## Calculated substitution energy, change in volume per atom, maximum atomic spin moment and maximum gap near the Fermi level of point defects in crystals that contain indium

The table below holds the substitution energy, change in volume per atom, maximum atomic spin moment and maximum gap near the Fermi level of 7 point defects in crystals that contain indium. All values were calculated with r2SCAN+rVV10 in the unnamed code.

```json
[
  {"crystal": "ScInO3", "crystal structure": "R3c", "defect": "Ce-doped, cell of 40 atoms", "substitution energy (eV)": -4.076, "change in volume (%)": 1.384, "max. spin moment of an atom (μB)": 0.84, "max. gap near the Fermi level (eV)": 3.49},
  {"crystal": "CuInS2", "crystal structure": "I-42d", "defect": "Fe-doped, cell of 32 atoms", "substitution energy (eV)": 0.654, "change in volume (%)": -1.840, "max. spin moment of an atom (μB)": 3.60, "max. gap near the Fermi level (eV)": 0.27},
  {"crystal": "In2O3", "crystal structure": "R-3c", "defect": "Mo-doped, cell of 40 atoms", "substitution energy (eV)": 0.755, "change in volume (%)": -0.312, "max. spin moment of an atom (μB)": 1.65, "max. gap near the Fermi level (eV)": 1.99},
  {"crystal": "InP", "crystal structure": "zinc blende", "defect": "Fe-doped, cell of 32 atoms", "substitution energy (eV)": 1.352, "change in volume (%)": -1.626, "max. spin moment of an atom (μB)": 3.59, "max. gap near the Fermi level (eV)": 0.56},
  {"crystal": "InSe", "crystal structure": "R3m", "defect": "Ir-doped, cell of 28 atoms", "substitution energy (eV)": 3.132, "change in volume (%)": -1.133, "max. spin moment of an atom (μB)": 0.94, "max. gap near the Fermi level (eV)": 0.59},
  {"crystal": "InGaZnO4", "crystal structure": "R3m", "defect": "Li-doped, cell of 49 atoms", "substitution energy (eV)": 3.817, "change in volume (%)": -0.409, "max. spin moment of an atom (μB)": 0.25, "max. gap near the Fermi level (eV)": 1.89},
  {"crystal": "In2Si2O7", "crystal structure": "C2/m", "defect": "Ag-doped, cell of 33 atoms", "substitution energy (eV)": 5.935, "change in volume (%)": 0.023, "max. spin moment of an atom (μB)": 0.81, "max. gap near the Fermi level (eV)": 2.25}
]
```

Without exception, the sequence by change in volume per atom is also the sequence by maximum gap near the Fermi level. For the 4 crystals that contain oxygen, the change in volume per atom averages 0.171 %. The remaining crystals average -1.533 %. No crystal in the table exceeds the change in volume per atom of Ce-doped ScInO3 (1.384 %), and none falls below that of Fe-doped CuInS2 (-1.840 %).